Here we give the densities of states near the Fermi level for 7 crystals that contain cadmium. These are calculated values, obtained with LDA in CP2K 2026.2. The crystal structures used here had been relaxed beforehand with rev-vdW-DF2. The mean atomic mass column needs no calculation, since it is fixed by the formula of each crystal. Whether all of these crystals can be made is not something calculations of this kind can answer. Some of them exist only on paper.

```
crystal	structure	DOS within 0.2 eV of the Fermi level (states/eV per atom)	mean atomic mass (u)
Mg2CdGeS4	Cm	0.03	45.2
Mg2ZnCdO4	P4mm	0.04	36.3
Mg2CdGeSe4	Cm	0.05	68.7
ZnCdO2	P4/nmm	0.18	52.4
CdCuO2	P4/mmm	0.20	52.0
Cd2TeSe	C2/m	0.25	107.8
MgCdTe2	P-6m2	0.63	98.0
```

At the two ends of the density of states near the Fermi level range stand MgCdTe2, at the top with 0.63 states/eV per atom, and Mg2CdGeS4, at the bottom with 0.03 states/eV per atom. In this set, a higher mean atomic mass generally comes with a higher density of states near the Fermi level, although the relation is not strict. Mg2CdGeSe4 goes against the trend when set beside CdCuO2. Its mean atomic mass is higher, 68.7 u against 52.0 u, while its density of states near the Fermi level is lower, 0.05 states/eV per atom against 0.20 states/eV per atom.